Substitution energy and distance to the site's neighbours of silicon-doped crystals

Given below: substitution energy and distance to the site's neighbours of 10 silicon-doped crystals. All values were calculated with PBEsol, using VASP 6.6.1.

```
crystal     crystal structure                      defect  substitution energy (eV)  mean distance to neighbours (Å)
ZrHf3O8                 I-42m  Si-doped, cell of 24 atoms                      2.94                            1.690
AlCuTeS            I2_12_12_1  Si-doped, cell of 32 atoms                      2.07                            2.479
Al2Ga3N5                   Cm  Si-doped, cell of 30 atoms                      1.90                            1.785
AlGaInP3                 P3m1  Si-doped, cell of 36 atoms                      1.72                            2.314
AlIn2SbAs2               P3m1  Si-doped, cell of 24 atoms                      1.43                            2.552
CaCuP                P6_3/mmc  Si-doped, cell of 24 atoms                      1.42                            2.314
Sr3P4                    Fdd2  Si-doped, cell of 28 atoms                      1.20                            2.272
Ga2InBi2Sb               P3m1  Si-doped, cell of 24 atoms                      0.93                            2.740
Al10WMo                  P312  Si-doped, cell of 36 atoms                      0.38                            2.770
YAl2              cubic Laves  Si-doped, cell of 24 atoms                     -0.19                            2.758
```

Substitution energy and distance to the site's neighbours mostly run opposite: a higher substitution energy usually means a smaller distance to the site's neighbours. An exception: the substitution energy of Si-doped AlCuTeS is higher than that of Si-doped Sr3P4 (2.07 eV against 1.20 eV), but its distance to the site's neighbours is larger (2.479 Å against 2.272 Å). The substitution energy is highest for Si-doped ZrHf3O8 (2.94 eV) and lowest for Si-doped YAl2 (-0.19 eV).